## Table of crystals of space group I4/mmm that contain ruthenium: volume per atom and density

With PBE in GPAW, the volume per atom and density were calculated for 17 crystals of space group I4/mmm that contain ruthenium. The results are listed in the table. The mean atomic mass is fixed by the formula. It is not obtained from the calculations.

\begin{tabular}{lrrr}
\hline
crystal & volume per atom (Å³) & density (g/cm³) & mean atomic mass (u) \\
\hline
BaRu2Bi2 & 26.62 & 9.449 & 151.5 \\
Ta3NbRu4 & 16.03 & 13.467 & 130.0 \\
LiTlRu2 & 15.84 & 10.836 & 103.4 \\
LaRu2As2 & 19.26 & 8.464 & 98.2 \\
BaRu2As2 & 21.81 & 7.452 & 97.9 \\
LaRu2Ge2 & 19.07 & 8.471 & 97.3 \\
SrRu2As2 & 20.16 & 7.240 & 87.9 \\
LaRu2P2 & 17.84 & 7.502 & 80.6 \\
Ti2TaNbAl4Ru8 & 14.45 & 9.236 & 80.4 \\
BaRu2P2 & 20.19 & 6.604 & 80.3 \\
CeRu2Si2 & 17.18 & 7.701 & 79.7 \\
LaRu2Si2 & 18.00 & 7.330 & 79.4 \\
Cu2Ru & 12.73 & 9.923 & 76.1 \\
YRu2P2 & 15.75 & 7.443 & 70.6 \\
Al3Ru2 & 13.85 & 6.787 & 56.6 \\
Al2Ru & 14.05 & 6.106 & 51.7 \\
Ni2RuSi6 & 14.03 & 5.088 & 43.0 \\
\hline
\end{tabular}

In most cases, a higher mean atomic mass goes with a higher density. Exceptions may occur. Against this tendency, the density of BaRu2As2 (7.452 g/cm³) is lower than that of Cu2Ru (9.923 g/cm³), although BaRu2As2 has a higher mean atomic mass (97.9 u against 76.1 u). BaRu2As2 is less dense than Cu2Ru, although its atoms are heavier. This is explained by the room they take up. The volume per atom is 21.81 Å³ for BaRu2As2, against 12.73 Å³ for Cu2Ru. Since density is mean atomic mass divided by volume per atom, the larger volume accounts for the difference.